### Values of volume per atom and formation energy for crystals of space group C222 that contain germanium

Calculations with PBE, performed in VASP, provide the volume per atom and formation energy of the 9 crystals of space group C222 that contain germanium shown below. Values of the mean atomic mass come from the chemical formula alone and are not outputs of the calculations.

```
crystal      volume per atom (Å³)  mean atomic mass (u)  formation energy (eV/atom)
Ge2BiSb3Te8                 32.76                   124                      −0.018
Sc4GeSnTe8                  30.42                    99                      −0.827
Ge2BiSb3Se8                 27.17                    97                      −0.176
Ta3Si4Ge2                   15.24                    89                      −0.370
TiV2WGe8                    15.44                    76                      −0.121
Ge2BiSb3S8                  23.83                    70                      −0.154
Ga3Ge2BiS8                  20.79                    59                      −0.256
HfTaGe2O8                   12.95                    53                      −2.283
ZrGe2O6                     19.78                    37                      −2.140
```

Crystals with a higher mean atomic mass generally have a larger volume per atom as well. The tendency does not hold for Ta3Si4Ge2 and Ga3Ge2BiS8: Ta3Si4Ge2 has the higher mean atomic mass of the two, 89 u against 59 u, but its volume per atom, 15.24 Å³, is smaller than that of Ga3Ge2BiS8, 20.79 Å³. Averaged over the 3 crystals that contain antimony, the volume per atom is 27.92 Å³. The remaining crystals give a mean of 19.10 Å³.

Such calculations leave open whether all the crystals listed can be made, and some exist only as theoretical structures.